**Crystals of space group R-3m: mean nearest-neighbour distance and longitudinal speed of sound**

The table lists the mean nearest-neighbour distance and longitudinal speed of sound of 14 crystals of space group R-3m. All values were calculated with PET-OMat-S in UPET.

```
crystal     mean nearest-neighbour distance (Å)  longitudinal speed of sound (km/s)
Al4Te3                                    2.899                                4.08
Cd4SnSe5                                  2.889                                3.69
Al7Pt                                     2.742                                4.80
CuIr                                      2.658                                4.72
Cu3Rh                                     2.566                                5.09
LiGaS2                                    2.524                                5.88
PdPtSi4                                   2.514                                4.92
Co3Pd                                     2.500                                5.59
GaFe6Si                                   2.411                                5.62
NiIrSi4                                   2.380                                5.39
FeNiSi4                                   2.316                                6.49
Nb5CN4                                    2.213                                7.22
NbAlC2                                    2.192                                8.54
Li4Cr3NiO8                                2.046                                6.84
```

In most cases, where the longitudinal speed of sound is higher, the mean nearest-neighbour distance is smaller. Not all pairs follow the trend. LiGaS2 has a higher longitudinal speed of sound than NiIrSi4 (5.88 km/s vs. 5.39 km/s). Its mean nearest-neighbour distance is larger, though: 2.524 Å vs. 2.380 Å. The mean nearest-neighbour distance spans from 2.046 Å for Li4Cr3NiO8 to 2.899 Å for Al4Te3.